## Calculated elastic constant C11, elastic constant C13, transverse speed of sound and density of crystals of two elements

For 8 crystals of two elements, the table gives the elastic constant C11, elastic constant C13, transverse speed of sound and density obtained from EAM calculations in LAMMPS 22 Jul 2025.

| crystal | C11 (GPa) | C13 (GPa) | transverse speed of sound (km/s) | density (g/cm³) |
|---|---|---|---|---|
| Fe5Pd (P-3m1) | 204.3 | 67.8 | 2.2 | 8.6 |
| CoCu5 (P4/mmm) | 230.8 | 113.6 | 2.4 | 8.9 |
| NiPd (P3m1) | 238.4 | 106.6 | 2.2 | 10.4 |
| Ag2Pd7 (P-31m) | 245.1 | 127.4 | 1.9 | 11.7 |
| ZrPt8 (I4/mmm) | 248.9 | 191.7 | 1.3 | 19.1 |
| Co5Cu3 (R-3m) | 269.4 | 91.2 | 2.6 | 8.9 |
| Ta2Mo5 (I4/mmm) | 373.1 | 174.7 | 2.9 | 12.3 |
| W4Mo3 (I4/mmm) | 486.5 | 195.2 | 3.0 | 15.3 |

- In general, a higher density goes with a higher elastic constant C13 in this table.
- An exception is NiPd against CoCu5: NiPd has the higher density of the two (10.4 g/cm³ against 8.9 g/cm³), yet its elastic constant C13 of 106.6 GPa is lower than that of CoCu5 (113.6 GPa).
- The highest elastic constant C13 in the table belongs to W4Mo3 (195.2 GPa), the lowest to Fe5Pd (67.8 GPa).
- Averaged over the 3 crystals that contain palladium, the elastic constant C13 comes to 100.6 GPa. For the others the mean is 153.3 GPa.